Computed layer spacing and mean nearest-neighbour distance for a set of sheets that contain tungsten

The layer spacing and mean nearest-neighbour distance in this table belong to 10 sheets that contain tungsten and result from calculations with PET-OMAD-S+D3(BJ) in UPET 0.3.1.

```
crystal       form  layer spacing (Å)  mean nearest-neighbour distance (Å)
WSe2      4 layers              6.235                                2.511
WMoTe2S2  3 layers              6.219                                2.495
W2Se3S    2 layers              6.176                                2.451
WSeS      5 layers              6.019                                2.431
WMoSe2S2  2 layers              6.000                                2.423
W5Se4S6   2 layers              6.046                                2.418
W2SeS3    3 layers              5.972                                2.409
WS2       4 layers              5.896                                2.389
WMo2S6    3 layers              5.821                                2.382
WO2       4 layers              5.032                                2.030
```

As the layer spacing rises, the mean nearest-neighbour distance tends to rise too. Compare W5Se4S6 and WSeS: the layer spacing is 6.046 Å for W5Se4S6 and 6.019 Å for WSeS, while the mean nearest-neighbour distance is 2.418 Å and 2.431 Å. So W5Se4S6 has the larger layer spacing but a smaller mean nearest-neighbour distance.

The layer spacing ranges from 5.032 Å for WO2 up to 6.235 Å for WSe2. Split the table into the 6 crystals that contain selenium and the rest. The mean layer spacing is 6.075 Å in the first group and 5.742 Å in the second.